### Table of maximum gap near the Fermi level and maximum shift of a host atom for point defects in crystals that contain magnesium

Below, the maximum gap near the Fermi level and maximum shift of a host atom are listed for 13 point defects in crystals that contain magnesium. These values were obtained from calculations with r2SCAN in VASP.

| crystal | crystal structure | defect | max. gap near the Fermi level (eV) | max. shift of a host atom (Å) |
|---|---|---|---|---|
| Mg2ZnO3 | P-3m1 | O vacancy (next to 6 Mg), cell of 23 atoms | 1.54 | 0.01 |
| Mg4CdSe5 | R3m | Cd-on-Mg antisite (site 3 of 4), cell of 30 atoms | 2.21 | 0.08 |
| MgBe2As2 | P-3m1 | Be-on-Mg antisite, cell of 45 atoms | 0.83 | 0.12 |
| MgCdHgSe3 | P3m1 | Hg-on-Mg antisite, cell of 24 atoms | 0.51 | 0.13 |
| MgZnO2 | P4/mmm | O vacancy (next to 2 Mg and 4 Zn), cell of 31 atoms | 2.31 | 0.15 |
| MgSe2O5 | Pbcn | O vacancy (site 2 of 3), cell of 31 atoms | 1.99 | 0.18 |
| Ca2Mg4Bi3As | P3m1 | Mg vacancy (site 1 of 4), cell of 29 atoms | 0.83 | 0.20 |
| MgZn3O4 | Pm-3m | Li interstitial, cell of 33 atoms | 1.83 | 0.32 |
| MgTe | P6_422 | Te vacancy, cell of 23 atoms | 0.81 | 0.35 |
| MgZnCdO3 | Cm | O vacancy (next to 2 Cd, 1 Mg and 1 Zn), cell of 35 atoms | 1.79 | 0.36 |
| MgMnO2 | P2_1/m | O interstitial, cell of 33 atoms | 2.13 | 0.76 |
| CaMg3H8 | Immm | Mg vacancy (site 2 of 2), cell of 23 atoms | 2.31 | 0.83 |
| MgSiN2 | Pna2_1 | Si interstitial, cell of 33 atoms | 1.83 | 0.91 |

When the crystals are compared by maximum shift of a host atom and by maximum gap near the Fermi level, no clear connection between the two is found. The mean maximum gap near the Fermi level is 1.93 eV among the 6 crystals that contain oxygen and 1.33 eV among the others.